Crystals that contain fluorine and their band gap and density

We calculated the band gap and density of 8 crystals that contain fluorine with PBEsol, using SIESTA, and the results are listed below.

| crystal | structure | band gap (eV) | density (g/cm³) |
|---|---|---|---|
| BaAlGeF | P4/nmm | 0.00 | 4.91 |
| Li2AgF4 | Cmmm | 0.00 | 3.84 |
| Ag2F3 | R-3c | 0.00 | 5.94 |
| KAgF3 | cubic perovskite | 0.00 | 4.19 |
| GeF3 | Fm-3m | 3.33 | 3.21 |
| KSrCO3F | P-6m2 | 4.33 | 3.08 |
| MgF2 | fluorite | 6.12 | 3.39 |
| MgF2 | rutile | 6.62 | 3.07 |

Crystals with a higher density tend to have a smaller band gap, though not in every case. Not every pair follows this. For MgF2 (fluorite) the density is 3.39 g/cm³ and the band gap is 6.12 eV. For GeF3 they are 3.21 g/cm³ and 3.33 eV. So the higher density here comes with the larger band gap. Taking only the 3 crystals that contain silver, the mean density comes to 4.66 g/cm³. The rest of the table gives 3.53 g/cm³. Among these crystals, Ag2F3 has the highest density (5.94 g/cm³) and MgF2 (rutile) the lowest (3.07 g/cm³).